## Films that contain lithium, calculated density of states near the Fermi level and work function

Below are density of states near the Fermi level and work function of 9 films that contain lithium, all computed with r2SCAN in GPAW. Structural relaxation used a different method, PBEsol.

```
crystal          crystal structure                    film  DOS within 0.2 eV of the Fermi level (states/eV per atom)  work function (eV)
Li4Mg(100)                    C2/m                  20.5 Å                                                       0.49               3.067
Li2ZnGe(110)                 F-43m                  10.8 Å                                                       0.12               3.288
Li2Pt(11-20)                P6/mmm                   8.3 Å                                                       0.23               3.378
Li2GaPd(110)                 F-43m                  12.8 Å                                                       0.41               3.752
Li3As(111)              Cu3Au type                   9.1 Å                                                       0.35               3.756
LiPd(110)                CsCl type                  10.4 Å                                                       0.31               3.911
Li2GaAu(110)                 F-43m                   8.7 Å                                                       0.27               3.916
LiSn2As2(11-20)                  –  8 Å, Sn at the surface                                                       0.25               4.133
LiZnPt6(111)                     –  9 Å, Li at the surface                                                       0.92               4.866
```

The work function is largest for LiZnPt6(111), at 4.866 eV, and smallest for Li4Mg(100), at 3.067 eV. Sorting by density of states near the Fermi level leaves the work function without a clear pattern.